Table of electron affinity and minimum direct gap for films that contain oxygen

Listed are 9 films that contain oxygen with their electron affinity and minimum direct gap, all computed at the PBE level in GPAW. The structures used here are those relaxed with r2SCAN.

\begin{tabular}{lrrrr}
\hline
crystal & crystal structure & film & electron affinity (eV) & minimum direct gap (eV) \\
\hline
SrBiIO2(100) & Cmcm & 5.9 Å & 3.569 & 2.508 \\
ScTaO4(100) & I-4m2 & 7.8 Å & 3.706 & 3.651 \\
HfSnO4(100) & C2/m & 15.8 Å & 4.066 & 2.010 \\
Zn2SnO4(010) & Pbam & 4.9 Å & 4.428 & 1.729 \\
AlAgO2(010) & Pna2\_1 & 3.4 Å & 4.460 & 1.614 \\
CdO(110) & zinc blende & 9.0 Å & 5.083 & 0.521 \\
TaNO(001) & P2\_1/c & 10.3 Å & 5.140 & 1.824 \\
Au2O3(010) & Fdd2 & 9.6 Å & 5.773 & 0.304 \\
SnO2(100) & Pbcn & 9.5 Å & 6.603 & 1.248 \\
\hline
\end{tabular}

The minimum direct gap mostly falls as the electron affinity rises, being smaller in crystals whose electron affinity is larger. The tendency fails for TaNO(001) compared with AlAgO2(010): electron affinity 5.140 eV against 4.460 eV, yet minimum direct gap 1.824 eV against 1.614 eV, so its minimum direct gap is larger despite its larger electron affinity. The largest minimum direct gap belongs to ScTaO4(100) (3.651 eV), the smallest minimum direct gap to Au2O3(010) (0.304 eV).